Results for point defects in crystals that contain chromium: maximum atomic spin moment and defect formation energy

For 6 point defects in crystals that contain chromium we calculated maximum atomic spin moment and defect formation energy with LDA, using VASP 6.6.1, and collected the results in the table.

| crystal | crystal structure | defect | max. spin moment of an atom (μB) | defect formation energy (eV) |
|---|---|---|---|---|
| CrClO | – | O vacancy, sheet, cell of 23 atoms | 2.8 | 5.25 |
| CrAuO2 | C2/m | Cr vacancy, cell of 31 atoms | 2.5 | 3.05 |
| Cr2CuSe4 | spinel | N interstitial, cell of 29 atoms | 2.6 | 1.52 |
| CrPdO2 | C2/m | B interstitial, cell of 33 atoms | 2.3 | 1.12 |
| Cr2Te3 | R-3 | Cr vacancy (8-fold site), cell of 29 atoms | 2.5 | -0.17 |
| CrN | rock salt | N vacancy, cell of 31 atoms | 1.8 | -0.23 |

No crystal here exceeds the defect formation energy of the O vacancy in CrClO, which is 5.25 eV, and none falls below that of the N vacancy in CrN, which is -0.23 eV. The defect formation energy and the maximum atomic spin moment tend to rise together: a higher defect formation energy usually comes with a larger maximum atomic spin moment. The tendency does not hold for the Cr vacancy in CrAuO2 and the N interstitial in Cr2CuSe4. The defect formation energy of the Cr vacancy in CrAuO2 is higher, at 3.05 eV against 1.52 eV, but its maximum atomic spin moment is smaller: 2.5 μB against 2.6 μB. For the 3 crystals that contain oxygen, the mean defect formation energy is 3.14 eV. For all other crystals it is 0.37 eV.

We treat the defects as neutral, with energies for atoms exchanged with the pure elements.